# Films that contain cobalt compared by density of states near the Fermi level and work function

VASP 6.6.1 calculations with PBEsol gave the density of states near the Fermi level and work function of the 16 films that contain cobalt in the table.

\begin{tabular}{lrrrr}
\hline
crystal & crystal structure & film & DOS within 0.2 eV of the Fermi level (states/eV per atom) & work function (eV) \\
\hline
CoRh2Ru(100) & – & 8 Å, Ru at the surface & 1.537 & 5.358 \\
Co3Se3S(001) & – & 11 Å, S at the surface & 0.927 & 5.300 \\
Al2CoIr(110) & – & 8 Å, Al at the surface & 0.623 & 5.019 \\
Fe2CoNi(001) & Cmcm & 8.1 Å & 0.864 & 4.876 \\
CoPtSi2(100) & Pmn2\_1 & 5.1 Å & 0.511 & 4.874 \\
Co3PdPt2(110) & – & 11 Å, Pd at the surface & 1.307 & 4.852 \\
CoPtSiGe(100) & Pmn2\_1 & 7.0 Å & 0.655 & 4.803 \\
Co2SbAs(010) & Cm & 5.5 Å & 1.108 & 4.729 \\
V4Co5Si6(110) & – & 9 Å, V at the surface & 0.766 & 4.715 \\
CoNiO2(11-20) & R-3m & 5.6 Å & 0.859 & 4.605 \\
CoAg(11-20) & – & 8 Å, Ag at the surface & 1.063 & 4.286 \\
CoCuSiGe(010) & Pmc2\_1 & 5.7 Å & 0.761 & 4.141 \\
TiTaAl3Co(010) & Amm2 & 5.6 Å & 0.979 & 4.089 \\
Ca5Co6Ni4Si10(100) & – & 10 Å, Ni at the surface & 0.620 & 4.072 \\
Fe2Co4Pd3(001) & – & 12 Å, Fe at the surface & 1.241 & 3.962 \\
TiAl2Co(11-20) & R3m & 5.7 Å & 0.957 & 3.920 \\
\hline
\end{tabular}

Here the density of states near the Fermi level gives no clear indication of the work function. The work function ranges from 3.920 eV for TiAl2Co(11-20) to 5.358 eV for CoRh2Ru(100).